The following table gives calculated density of states near the Fermi level, change in volume per atom and distance to the site's neighbours for 7 niobium-doped crystals. The calculations used r2SCAN+SOC as implemented in the unnamed code.

```
crystal  crystal structure                      defect  DOS within 0.4 eV of the Fermi level (states/eV per atom)  change in volume (%)  mean distance to neighbours (Å)
VRu              CsCl type  Nb-doped, cell of 32 atoms                                                      1.425                   1.3                           2.7006
Pd                     fcc  Nb-doped, cell of 27 atoms                                                      1.364                   0.4                           2.7353
VIr3            Cu3Au type  Nb-doped, cell of 32 atoms                                                      0.573                   1.0                           2.7339
W2B                 I4/mcm  Nb-doped, cell of 24 atoms                                                      0.484                   0.7                           2.7808
Au                     fcc  Nb-doped, cell of 27 atoms                                                      0.456                   0.2                           2.8778
Zr3TaC4              Pm-3m  Nb-doped, cell of 32 atoms                                                      0.230                  -1.0                           2.2705
HfB2                P6/mmm  Nb-doped, cell of 24 atoms                                                      0.135                  -0.9                           2.4934
```

The change in volume per atom ranges from -1.0 % for Nb-doped Zr3TaC4 to 1.3 % for Nb-doped VRu. Where the change in volume per atom is larger, the density of states near the Fermi level is usually higher too. One departure from the trend concerns Nb-doped VIr3 and Nb-doped Pd. The change in volume per atom is 1.0 % for Nb-doped VIr3 and 0.4 % for Nb-doped Pd, while the density of states near the Fermi level is 0.573 states/eV per atom and 1.364 states/eV per atom respectively, so the density of states near the Fermi level of Nb-doped VIr3 is lower.